### A table of crystals that contain selenium and their lattice thermal conductivity at 300 K, density and mean nearest-neighbour distance

We calculated the lattice thermal conductivity at 300 K, density and mean nearest-neighbour distance for 11 crystals that contain selenium with PET-OMAD-S+D3(BJ) in UPET 0.3.1, and the results are listed below.

| crystal | structure | lattice thermal conductivity at 300 K (W/(m K)) | density (g/cm³) | mean nearest-neighbour distance (Å) |
|---|---|---|---|---|
| MgCu2SnSe4 | I-42m | 2.99 | 5.35 | 2.4104 |
| K2Se | antifluorite | 3.49 | 2.52 | 3.2282 |
| CdCu2SnSe4 | I-42m | 3.71 | 6.04 | 2.4179 |
| MgZnSe2 | P6_3mc | 8.10 | 4.39 | 2.4466 |
| Mg8Se5S3 | I4/mmm | 8.67 | 3.86 | 2.6262 |
| MgZn5Se6 | Pmm2 | 10.62 | 5.13 | 2.4238 |
| Zn3Te2Se | Imm2 | 12.00 | 5.85 | 2.4777 |
| Be4Te3Se | P-43m | 57.15 | 5.16 | 2.3017 |
| Be4TeSe3 | P-43m | 62.77 | 4.74 | 2.2373 |
| Be2TeSe | P-4m2 | 66.81 | 4.97 | 2.2713 |
| BeSe | zinc blende | 120.13 | 4.47 | 2.1979 |

The lattice thermal conductivity at 300 K and the mean nearest-neighbour distance tend to move in opposite directions: where the lattice thermal conductivity at 300 K is higher, the mean nearest-neighbour distance is mostly smaller. Mg8Se5S3 and MgCu2SnSe4 go against this. With 8.67 W/(m K), Mg8Se5S3 has the higher lattice thermal conductivity at 300 K (for MgCu2SnSe4 it is 2.99 W/(m K)), but the mean nearest-neighbour distance of Mg8Se5S3, 2.6262 Å, is larger than that of MgCu2SnSe4, 2.4104 Å. On average, the lattice thermal conductivity at 300 K is 76.72 W/(m K) for the 4 crystals that contain beryllium and 7.08 W/(m K) for the remaining ones. The highest lattice thermal conductivity at 300 K belongs to BeSe (120.13 W/(m K)), and the lowest to MgCu2SnSe4 (2.99 W/(m K)).